We calculate the minimum optical phonon frequency, Fermi velocity and mean nearest-neighbour distance of 9 crystals that contain ruthenium with PBE in CP2K and collect the values in the table below.

| crystal | structure | min. optical phonon at Γ (cm⁻¹) | mean Fermi velocity (×10⁵ m/s) | mean nearest-neighbour distance (Å) |
|---|---|---|---|---|
| Al2Ru | antifluorite | 252.75 | 7.407 | 2.54 |
| AlRu | WC type | 228.82 | 6.042 | 2.57 |
| Al2RhRu | Heusler | 205.81 | 7.633 | 2.60 |
| NbAlCoRu | P4mm | 154.21 | 2.827 | 2.62 |
| NiPtRu2 | P4mm | 106.11 | 3.659 | 2.63 |
| AgRu | P4/mmm | 118.20 | 3.574 | 2.65 |
| TaCoRhRu | Pmmm | 126.96 | 3.682 | 2.68 |
| ZrRuSi2 | P4/mmm | -103.41 | 5.007 | 2.77 |
| LiIn2Ru | Heusler | 138.97 | 6.363 | 2.84 |

Crystals with a higher minimum optical phonon frequency mostly have a smaller mean nearest-neighbour distance. Compare LiIn2Ru with NiPtRu2: LiIn2Ru has the higher minimum optical phonon frequency (138.97 cm⁻¹ versus 106.11 cm⁻¹) but the larger mean nearest-neighbour distance (2.84 Å versus 2.63 Å). The minimum optical phonon frequency ranges from -103.41 cm⁻¹ for ZrRuSi2 to 252.75 cm⁻¹ for Al2Ru.

By convention the table gives imaginary phonon frequencies as negative values. When one appears, we conclude that the structure is not stable in its present form.